# Calculated values: shear modulus and elastic constant C44 of crystals that contain germanium

For 18 crystals that contain germanium, the shear modulus and elastic constant C44 given below were calculated with GFN1-xTB using tblite 0.8.0.

| crystal | structure | shear modulus (GPa) | C44 (GPa) |
|---|---|---|---|
| Si5GeN8 | R-3m | 174.39 | 161 |
| TiSi4GeN8 | F-43m | 131.48 | 145 |
| Si3GeC4 | P3m1 | 127.75 | 108 |
| GeC | zinc blende | 108.51 | 133 |
| Ge5PbC6 | P3m1 | 95.38 | 79 |
| Si5Ge2SnC4 | P3m1 | 57.85 | 40 |
| Si6Ge7Sn | R3 | 37.15 | 34 |
| Si5Ge7 | P3 | 36.97 | 29 |
| Ge5C3 | P3m1 | 23.71 | 7 |
| Ge5Sn2C | R3m | 23.46 | 23 |
| Si3Ge6Sn5 | R3m | 18.73 | 18 |
| GeSn4 | R-3m | 18.31 | 17 |
| TaSi4Ge5 | I-4m2 | 16.37 | 13 |
| Ge5PbC2 | P3m1 | 15.31 | 2 |
| NbSi3Ge3C | R3m | 15.22 | 26 |
| SiGe3C2 | P3m1 | 15.05 | 1 |
| Ge5Sn2C | P3m1 | 14.87 | 20 |
| Si9GeSn6 | R3m | 11.42 | 15 |

In most pairs of crystals, the one whose shear modulus is higher also has the higher elastic constant C44. One departure from the trend concerns Ge5C3 and NbSi3Ge3C. The shear modulus is 23.71 GPa for Ge5C3 and 15.22 GPa for NbSi3Ge3C, while the elastic constant C44 is 7 GPa and 26 GPa respectively, so the elastic constant C44 of Ge5C3 is lower. Among the crystals listed, Si5GeN8 has the highest shear modulus, at 174.39 GPa, and Si9GeSn6 the lowest shear modulus, at 11.42 GPa.